This table lists 10 crystals that contain rhodium with their basal-plane Drude plasma energy and mean nearest-neighbour distance. All values were calculated with PBE in Quantum ESPRESSO 7.5.

```
crystal           basal-plane Drude plasma energy (eV)  mean nearest-neighbour distance (Å)
RhIr (P4/mmm)                                     9.62                               2.7193
RhRu (P4/nmm)                                     8.93                               2.6829
PtRh (P4/mmm)                                     8.66                               2.7555
NbRh (P4/mmm)                                     7.40                               2.8004
CoRh (P4/mmm)                                     7.39                               2.5476
Al2PtRh (P4/mmm)                                  7.05                               2.6315
CoRh (WC type)                                    6.62                               2.6011
FePdRh2 (P4mm)                                    5.94                               2.6555
Al2NiRh (P4/mmm)                                  5.25                               2.5403
AlRh (CsCl type)                                  4.83                               2.5997
```

Of all entries, RhIr has the highest basal-plane Drude plasma energy (9.62 eV) and AlRh the lowest (4.83 eV). As a tendency, basal-plane Drude plasma energy and mean nearest-neighbour distance rise together. Entries with a higher basal-plane Drude plasma energy generally show a larger mean nearest-neighbour distance. Not every pair follows this. CoRh (P4/mmm) has a higher basal-plane Drude plasma energy than FePdRh2, 7.39 eV against 5.94 eV, yet its mean nearest-neighbour distance is smaller: 2.5476 Å against 2.6555 Å.